13 crystals of space group P3m1. Columns: mean nearest-neighbour distance, formation energy and density. Values calculated with LDA, run in SIESTA 5.4.2. Mean atomic mass: taken from the formula, not computed.

| crystal | mean nearest-neighbour distance (Å) | mean atomic mass (u) | formation energy (eV/atom) | density (g/cm³) |
|---|---|---|---|---|
| Li4I3Cl | 2.569 | 55.5 | -1.65 | 3.441 |
| Mg5Hg3SeS7 | 2.465 | 64.2 | -1.07 | 4.497 |
| TiSnS4 | 2.488 | 49.1 | -1.03 | 4.085 |
| Sc8TeSe3 | 2.771 | 60.3 | -0.98 | 4.573 |
| TiSnSe4 | 2.630 | 80.4 | -0.73 | 5.793 |
| Li2Ga2TeSe3 | 2.511 | 64.7 | -0.57 | 4.801 |
| NbAsI | 2.665 | 98.2 | -0.44 | 7.105 |
| TiSnTe4 | 2.847 | 112.8 | -0.36 | 6.619 |
| Ga5InAs6 | 2.454 | 76.1 | -0.30 | 5.405 |
| CdAu3Sn | 2.754 | 164.4 | -0.08 | 13.728 |
| SiSbI | 2.781 | 92.2 | -0.05 | 5.581 |
| Ge3Sn | 2.508 | 84.1 | 0.06 | 5.476 |
| GaSbP2 | 2.422 | 63.4 | 0.08 | 4.269 |

Range of density: from 3.441 g/cm³ for Li4I3Cl to 13.728 g/cm³ for CdAu3Sn. Where the density is higher, the mean atomic mass is mostly higher too. Exception: TiSnS4 has the higher density (4.085 g/cm³ vs 3.441 g/cm³ for Li4I3Cl), but its mean atomic mass is lower (49.1 u vs 55.5 u). Li4I3Cl is the less dense of the two even though its atoms are heavier. The reason is space: the volume per atom is 26.8 Å³ for Li4I3Cl, against 20.0 Å³ for TiSnS4. Replacing one element down its group raises the density each time: TiSnS4 4.085 g/cm³, TiSnSe4 5.793 g/cm³, TiSnTe4 6.619 g/cm³.